So we have 15 nitrogen-doped crystals. For each, the table shows the change in volume per atom, distance to the site's neighbours and substitution energy, calculated with r2SCAN. The code was VASP 6.6.1.

| crystal | crystal structure | defect | change in volume (%) | mean distance to neighbours (Å) | substitution energy (eV) |
|---|---|---|---|---|---|
| ZrTa2C3 | P-3m1 | N-doped, cell of 36 atoms | -0.259 | 2.3157 | -1.45 |
| ZrSe2 | P2_1/c | N-doped, cell of 24 atoms | -1.850 | 2.2929 | 1.50 |
| TiTa3Al2C2 | P3m1 | N-doped, cell of 32 atoms | -0.361 | 2.1753 | -0.46 |
| Ti2GaC | P6_3/mmc | N-doped, cell of 32 atoms | -0.668 | 2.0955 | -2.09 |
| Cr23C6 | Fm-3m | N-doped, cell of 29 atoms | -0.224 | 2.0799 | -0.34 |
| Si4GeC3 | Pmm2 | N-doped, cell of 32 atoms | -0.156 | 2.0257 | -1.22 |
| MoSiC2 | P6_3mc | N-doped, cell of 32 atoms | -0.623 | 1.9945 | -1.62 |
| Si4SnC5 | Cm | N-doped, cell of 30 atoms | -0.627 | 1.9907 | -0.11 |
| LiTi2O4 | Imm2 | N-doped, cell of 35 atoms | 0.884 | 1.9812 | 2.61 |
| Na2Zn2O3 | P4_32_12 | N-doped, cell of 28 atoms | 0.568 | 1.9130 | 4.53 |
| RuO2 | P4_2/mnm | N-doped, cell of 24 atoms | 0.345 | 1.8914 | 2.56 |
| Na2MoO4 | spinel | N-doped, cell of 28 atoms | 0.981 | 1.8438 | 5.17 |
| Si2Ge2SnC | P3m1 | N-doped, cell of 24 atoms | 0.407 | 1.8137 | -0.62 |
| SrHfB2C2 | P-3m1 | N-doped, cell of 24 atoms | 0.010 | 1.7485 | 0.99 |
| Cs3TaO8 | I-42m | N-doped, cell of 24 atoms | 0.819 | 1.3802 | 2.60 |

Now compare the change in volume per atom with the substitution energy. A larger change in volume per atom mostly comes with a higher substitution energy. But look at N-doped Si4GeC3 and N-doped ZrSe2. N-doped Si4GeC3 has the larger change in volume per atom, -0.156 % against -1.850 %. Yet its substitution energy is lower: -1.22 eV against 1.50 eV.

Put N-doped ZrTa2C3 and N-doped Si4SnC5 side by side as well. Change in volume per atom: -0.259 % for N-doped ZrTa2C3, -0.627 % for N-doped Si4SnC5. So N-doped ZrTa2C3 is the one with the larger change in volume per atom. Substitution energy: -1.45 eV for N-doped ZrTa2C3, -0.11 eV for N-doped Si4SnC5. Here the substitution energy of N-doped ZrTa2C3 is the lower one. Split the table. The 5 crystals that contain oxygen have a mean substitution energy of 3.49 eV. The others have -0.54 eV. For the substitution energy, the two ends are N-doped Na2MoO4 at 5.17 eV and N-doped Ti2GaC at -2.09 eV.